Below are density, mean nearest-neighbour distance and band gap of 6 crystals with the zinc-blende structure that contain nitrogen. All values were calculated with PBE using ABINIT.

```
crystal  density (g/cm³)  mean nearest-neighbour distance (Å)  band gap (eV)
InN                  6.6                                2.187           0.00
NbN                  6.6                                2.064           0.00
VN                   4.9                                1.929           0.00
BN                   3.5                                1.568           4.53
ScN                  3.3                                2.119           2.43
AlN                  3.2                                1.907           3.31
```

InN has the largest mean nearest-neighbour distance in the table, 2.187 Å, and BN the smallest, 1.568 Å. A larger mean nearest-neighbour distance tends to go with a smaller band gap in this set. Counterexample: ScN, mean nearest-neighbour distance 2.119 Å, band gap 2.43 eV, against VN, mean nearest-neighbour distance 1.929 Å, band gap 0.00 eV. The mean nearest-neighbour distance is larger for ScN, the band gap larger. Band gaps from PBE are usually smaller than measured ones.